Here we list 11 zinc-doped crystals together with their change in volume per atom and distance to the site's neighbours. The values are results of PET-OMat-S calculations that we run in UPET.

```
crystal    crystal structure                                                               defect  change in volume (%)  mean distance to neighbours (Å)
ScGa2InO6              P-3m1                                           Zn-doped, cell of 30 atoms                   0.9                            2.042
LiCoO2                  R-3m                                           Zn-doped, cell of 28 atoms                   2.3                            2.075
AlIn3N4                P-43m                                           Zn-doped, cell of 32 atoms                   1.2                            2.079
AlIn3O6                   R3                                           Zn-doped, cell of 40 atoms                   1.8                            2.138
NiCuS2                  P3m1                                           Zn-doped, cell of 36 atoms                   1.1                            2.372
LiHS                    Ama2                                           Zn-doped, cell of 48 atoms                  -0.3                            2.377
Al2CdS4               spinel                                           Zn-doped, cell of 28 atoms                  -1.9                            2.385
Ag8SnSe6              Pmn2_1                                           Zn-doped, cell of 30 atoms                  -1.4                            2.496
Al2SbAs                  R3m                                           Zn-doped, cell of 28 atoms                  -0.1                            2.583
Au                    I4/mmm  Zn-doped, +1.6% biaxial strain in the (001) plane, cell of 27 atoms                  -0.5                            2.897
Zr3AlIn2              P4/mmm                                           Zn-doped, cell of 24 atoms                  -0.3                            3.001
```

Most crystals that have a larger change in volume per atom show a smaller distance to the site's neighbours. Compare Zn-doped Zr3AlIn2 with Zn-doped Al2CdS4: Zn-doped Zr3AlIn2 has the larger change in volume per atom, -0.3 % against -1.9 %, while its distance to the site's neighbours of 3.001 Å is larger than the 2.385 Å of Zn-doped Al2CdS4. We see the same break for Zn-doped AlIn3O6 compared with Zn-doped ScGa2InO6. The change in volume per atom of Zn-doped AlIn3O6 is larger, at 1.8 % against 0.9 % for Zn-doped ScGa2InO6, while its distance to the site's neighbours is larger, at 2.138 Å against 2.042 Å. On average, the change in volume per atom comes to 1.7 % for the 3 crystals that contain oxygen and to -0.3 % for the rest. The table places Zn-doped LiCoO2 at one end of the change in volume per atom range, with 2.3 %, and Zn-doped Al2CdS4 at the other, with -1.9 %.